Calculated values of the mean nearest-neighbour distance, band gap, maximum zone-centre phonon frequency without LO shift and formation energy are reported for 8 crystals that contain nitrogen. VASP was used throughout, with r2SCAN as the method.

| crystal | structure | mean nearest-neighbour distance (Å) | band gap (eV) | max. phonon at Γ, no LO shift (cm⁻¹) | formation energy (eV/atom) |
|---|---|---|---|---|---|
| CsCN | Amm2 | 1.87 | 4.680 | 2152 | -0.43 |
| HfNF | half-Heusler | 2.22 | 4.414 | 558 | -2.71 |
| Ga3AlN4 | P3m1 | 1.92 | 2.766 | 781 | -0.93 |
| YSc2InN4 | Pmmm | 2.31 | 1.075 | 617 | -1.54 |
| ScIn2BN4 | P3m1 | 1.93 | 0.949 | 1151 | -0.42 |
| Sc2GaN3 | I4/mmm | 2.15 | 0.848 | 674 | -1.49 |
| Ag3NO4 | P-43n | 1.76 | 0.189 | 850 | -0.07 |
| In4PN3 | P-43m | 2.24 | 0.000 | 498 | -0.05 |

A tendency for the mean nearest-neighbour distance to be smaller in crystals whose maximum zone-centre phonon frequency without LO shift is higher can be seen in the table. This tendency does not hold for CsCN and Ag3NO4. Although CsCN has the higher maximum zone-centre phonon frequency without LO shift of the two (2152 cm⁻¹ against 850 cm⁻¹), its mean nearest-neighbour distance, 1.87 Å, is larger than that of Ag3NO4, 1.76 Å. The maximum zone-centre phonon frequency without LO shift ranges from 498 cm⁻¹ for In4PN3 to 2152 cm⁻¹ for CsCN.